# Results for crystals of space group P-4m2: mean nearest-neighbour distance and density

For 15 crystals of space group P-4m2, we calculated the mean nearest-neighbour distance and density with PET-OMat-S, using UPET 0.3.1. The results are collected in the table below. Unlike the calculated values, the mean atomic mass comes from the formula rather than from the calculations.

```
crystal       mean nearest-neighbour distance (Å)  density (g/cm³)  mean atomic mass (u)
Mg3Zn3Se4S2                                  2.47             3.74                    54
TiGeO4                                       1.86             4.93                    31
ZrTiS4                                       2.47             3.75                    45
FeCo3Ni3Pt                                   2.50            10.83                    75
Na2ZnHgAs2                                   2.85             5.55                    77
GaAu2Sn2Sb                                   2.87             9.14                   137
TaAlO4                                       1.92             7.43                    45
Cs2Ge2Br3Cl3                                 2.95             3.80                    76
Fe3Ni3Pt2                                    2.59            12.12                    92
PbC3                                         1.87             8.35                    61
ZnSnO2                                       2.12             5.64                    54
NaLi2AgSe2                                   2.75             3.89                    50
MgScGaC2                                     2.26             3.66                    33
VSiC2                                        1.92             3.83                    26
TaSi5Ge6                                     2.44             4.64                    63
```

- As a rule, though not a strict one, the mean atomic mass increases along with the mean nearest-neighbour distance.
- One exception is given by ZrTiS4 and PbC3: the mean nearest-neighbour distance is larger for ZrTiS4 (2.47 Å) than for PbC3 (1.87 Å), while the mean atomic mass is lower for ZrTiS4 (45 u) than for PbC3 (61 u).
- NaLi2AgSe2 and TaSi5Ge6 form a further exception. At 2.75 Å, NaLi2AgSe2 has a larger mean nearest-neighbour distance than TaSi5Ge6, which reaches 2.44 Å. Its mean atomic mass, however, is lower than that of TaSi5Ge6, with 50 u against 63 u.
- Looking at the mean nearest-neighbour distance, the largest value belongs to Cs2Ge2Br3Cl3 (2.95 Å) and the smallest to TiGeO4 (1.86 Å).